# Minimum direct gaps of crystals of four elements

We report the minimum direct gaps of 9 crystals of four elements, calculated at the r2SCAN+rVV10 level with VASP. All structures had been relaxed with PBE before these calculations. We list the mean atomic mass for reference. It follows from the formula.

| crystal | mean atomic mass (u) | minimum direct gap (eV) |
|---|---|---|
| InCuC2O6 (R-3) | 30 | 0.450 |
| AlGaInN3 (P3m1) | 42 | 0.868 |
| ZnCdTeSe (P3m1) | 96 | 1.092 |
| Sc4CdAs4S (R3m) | 62 | 1.663 |
| Al8GaInAs10 (Cm) | 57 | 1.675 |
| Li2NbBiO6 (R3) | 41 | 1.765 |
| NaHgAsS3 (Cc) | 66 | 2.129 |
| AlGaIn2O6 (Cm) | 42 | 2.275 |
| KV2SbO8 (R-3) | 33 | 3.024 |

The minimum direct gap ranges from 0.450 eV for InCuC2O6 to 3.024 eV for KV2SbO8. We find no clear connection between the minimum direct gap and the mean atomic mass in this set.